This table lists the distance to the site's neighbours, substitution energy and density of states near the Fermi level of 8 zinc-doped crystals. We calculate all values with PBE in the unnamed code.

```
crystal      crystal structure                      defect  mean distance to neighbours (Å)  substitution energy (eV)  DOS within 0.4 eV of the Fermi level (states/eV per atom)
Co3Cu3Se2S4               P3m1  Zn-doped, cell of 36 atoms                           2.3828                     -0.24                                                      0.676
Ni2B                    I4/mcm  Zn-doped, cell of 24 atoms                           2.5093                      0.58                                                      0.564
Pt2Si3                P6_3/mmc  Zn-doped, cell of 30 atoms                           2.5942                      2.17                                                      0.302
PtSi                      Pnma  Zn-doped, cell of 32 atoms                           2.6847                      2.21                                                      0.275
Ni3PtSi2Ge2               Amm2  Zn-doped, cell of 32 atoms                           2.6953                      1.76                                                      0.370
Pd2SiGe                 Pmc2_1  Zn-doped, cell of 32 atoms                           2.7105                     -0.22                                                      0.274
TiSiGe                    F222  Zn-doped, cell of 36 atoms                           2.7303                      0.63                                                      0.423
Li2AuP                P6_3/mmc  Zn-doped, cell of 32 atoms                           2.7492                      1.85                                                      0.133
```

A larger distance to the site's neighbours generally goes with a lower density of states near the Fermi level in this table. Compare Zn-doped TiSiGe with Zn-doped PtSi: Zn-doped TiSiGe has a larger distance to the site's neighbours (2.7303 Å against 2.6847 Å), and still its density of states near the Fermi level is higher (0.423 states/eV per atom against 0.275 states/eV per atom). Averaged over the 5 crystals that contain silicon, the distance to the site's neighbours comes to 2.6830 Å. The other crystals give a mean of 2.5471 Å. The data set treats every defect as neutral and takes the pure elements as the source and sink of exchanged atoms.